### Table of minimum direct gaps for crystals that contain oxygen

What follows are calculated minimum direct gaps for 13 crystals that contain oxygen. I did the calculations in VASP 6.6.1 at the HSE06 level. Unlike the other columns, the mean atomic mass needs no calculation. The formula determines it.

```json
[
  {"crystal": "Ba2TiSnO6", "structure": "P4mm", "mean atomic mass (u)": 53.72, "minimum direct gap (eV)": 4.77},
  {"crystal": "Li2CO3", "structure": "P6_3/mcm", "mean atomic mass (u)": 12.31, "minimum direct gap (eV)": 6.34},
  {"crystal": "Li2O", "structure": "Pnma", "mean atomic mass (u)": 9.96, "minimum direct gap (eV)": 7.54},
  {"crystal": "LiLaO2", "structure": "P6_3/mmc", "mean atomic mass (u)": 44.46, "minimum direct gap (eV)": 4.77},
  {"crystal": "Sr2VAlO6", "structure": "Fm-3m", "mean atomic mass (u)": 34.92, "minimum direct gap (eV)": 2.75},
  {"crystal": "SiSnPb2O8", "structure": "Immm", "mean atomic mass (u)": 57.43, "minimum direct gap (eV)": 1.68},
  {"crystal": "InCuO2", "structure": "R-3m", "mean atomic mass (u)": 52.59, "minimum direct gap (eV)": 2.68},
  {"crystal": "LaVO4", "structure": "I4_1/amd", "mean atomic mass (u)": 42.31, "minimum direct gap (eV)": 4.68},
  {"crystal": "SrTiO3", "structure": "I4/mcm", "mean atomic mass (u)": 36.70, "minimum direct gap (eV)": 3.36},
  {"crystal": "SnO2", "structure": "Fd-3m", "mean atomic mass (u)": 50.24, "minimum direct gap (eV)": 3.70},
  {"crystal": "AlBiO3", "structure": "R3c", "mean atomic mass (u)": 56.79, "minimum direct gap (eV)": 4.22},
  {"crystal": "Na2CO3", "structure": "P6_3/mcm", "mean atomic mass (u)": 17.66, "minimum direct gap (eV)": 6.82},
  {"crystal": "ZrSiO4", "structure": "I4_1/amd", "mean atomic mass (u)": 30.55, "minimum direct gap (eV)": 6.81}
]
```

I see a general trend: a larger minimum direct gap usually comes with a lower mean atomic mass. An exception I noticed is Ba2TiSnO6: its minimum direct gap of 4.77 eV is above the 2.75 eV of Sr2VAlO6, but its mean atomic mass, 53.72 u, is higher than the 34.92 u I get for Sr2VAlO6. Li2O comes out on top in minimum direct gap at 7.54 eV, while SiSnPb2O8 sits at the bottom with 1.68 eV. The 3 crystals that contain lithium have a mean minimum direct gap of 6.22 eV. For the others it is 4.15 eV. Calculations of this kind do not tell us whether all of these crystals can actually be made, and some of them exist only on paper.